Calculations with PET-OMAD-S, run in UPET, provide the Young's modulus, Poisson's ratio and maximum zone-centre phonon frequency without LO shift of the 6 crystals that contain copper below. Such calculations do not reveal whether each of these crystals can be made. A few of them exist only on paper.

```
crystal,structure,Young's modulus (GPa),Poisson's ratio,"max. phonon at Γ, no LO shift (cm⁻¹)"
MgCuPdSn,F-43m,74.72,0.3817,245
Zn2AlCuS4,I-42m,89.08,0.3164,426
TiNbCu6,Pmm2,161.74,0.3266,268
CuAgPdSb,P3m1,35.65,0.4392,203
Cu2AuSn,Ama2,76.40,0.3826,195
Cu3Se2,P4mm,63.25,0.3658,232
```

As a rule, the maximum zone-centre phonon frequency without LO shift is lower where the Poisson's ratio is higher, with some exceptions. Compared with Cu3Se2, MgCuPdSn has a higher Poisson's ratio (0.3817 against 0.3658) and still a maximum zone-centre phonon frequency without LO shift that is higher (245 cm⁻¹ against 232 cm⁻¹). Of all entries, CuAgPdSb has the highest Poisson's ratio (0.4392) and Zn2AlCuS4 the lowest Poisson's ratio (0.3164).